Calculations with PBE in the unnamed code gave the change in volume per atom, maximum atomic spin moment and maximum gap near the Fermi level of 8 point defects in crystals that contain magnesium. The table below shows the results.

| crystal | crystal structure | defect | change in volume (%) | max. spin moment of an atom (μB) | max. gap near the Fermi level (eV) |
|---|---|---|---|---|---|
| Mg2SiSnO6 | R3 | Ga-doped, cell of 40 atoms | -1.23 | 0.083 | 3.5 |
| MgZnW2O8 | P2 | V-doped, cell of 48 atoms | -0.64 | 0.159 | 2.7 |
| MgZn2CdO4 | Amm2 | 12.5% Ag | -0.21 | 0.281 | 0.4 |
| MgZn2O3 | Cmc2_1 | 8.33% N | 0.28 | 0.440 | 1.1 |
| Mg3Zn2O5 | R-3m | N-doped, cell of 40 atoms | 0.35 | 0.442 | 1.9 |
| BaSr2MgGe2O8 | P-3m1 | N-doped, cell of 28 atoms | 0.53 | 0.549 | 2.7 |
| Mg2Zn3O5 | R-3m | 11.1% Cu | 0.09 | 0.589 | 0.7 |
| Na6MgO4 | P6_3mc | N-doped, cell of 44 atoms | 1.00 | 0.619 | 0.7 |

The maximum atomic spin moment ranges from 0.083 μB for Ga-doped Mg2SiSnO6 to 0.619 μB for N-doped Na6MgO4. The maximum atomic spin moment and the change in volume per atom tend to rise together. A larger maximum atomic spin moment usually goes with a larger change in volume per atom. Compare Mg2Zn3O5 with 11.1% Cu and N-doped Mg3Zn2O5. The maximum atomic spin moment is 0.589 μB for Mg2Zn3O5 with 11.1% Cu and 0.442 μB for N-doped Mg3Zn2O5. The change in volume per atom is 0.09 % for Mg2Zn3O5 with 11.1% Cu and 0.35 % for N-doped Mg3Zn2O5. So Mg2Zn3O5 with 11.1% Cu has the larger maximum atomic spin moment but the smaller change in volume per atom.